Results for point defects in crystals that contain oxygen: gap between filled and empty levels and maximum atomic spin moment

The following table contains 10 point defects in crystals that contain oxygen. For each, the gap between filled and empty levels and maximum atomic spin moment were computed with r2SCAN in GPAW.

<table>
<tr><th>crystal</th><th>crystal structure</th><th>defect</th><th>gap between filled and empty levels (eV)</th><th>max. spin moment of an atom (μB)</th></tr>
<tr><td>MgZn4CdO6</td><td>P3m1</td><td>25% Mn</td><td>0.0</td><td>4.338</td></tr>
<tr><td>ZnCdO2</td><td>Cm</td><td>25% Cu</td><td>0.1</td><td>0.653</td></tr>
<tr><td>TiGeO4</td><td>P-42_1m</td><td>Nb-doped, cell of 24 atoms</td><td>0.0</td><td>0.453</td></tr>
<tr><td>GeSn3O8</td><td>Pmmm</td><td>Sn vacancy (site 1 of 3), cell of 23 atoms</td><td>0.0</td><td>0.420</td></tr>
<tr><td>LaYO3</td><td>P2/m</td><td>La vacancy, cell of 29 atoms</td><td>0.8</td><td>0.288</td></tr>
<tr><td>BPO4</td><td>I-4</td><td>Sn-doped, cell of 48 atoms</td><td>0.7</td><td>0.286</td></tr>
<tr><td>SiO2</td><td>I-42d</td><td>F-doped, cell of 24 atoms</td><td>0.7</td><td>0.167</td></tr>
<tr><td>TaVO5</td><td>Pnma</td><td>Sn-doped, cell of 28 atoms</td><td>0.0</td><td>0.130</td></tr>
<tr><td>In2O3</td><td>R-3c</td><td>12.5% Cd</td><td>0.0</td><td>0.110</td></tr>
<tr><td>ZnN2O6</td><td>Pa-3</td><td>Ge-doped, cell of 36 atoms</td><td>0.0</td><td>0.089</td></tr>
</table>

In this table, the gap between filled and empty levels shows no clear dependence on the maximum atomic spin moment.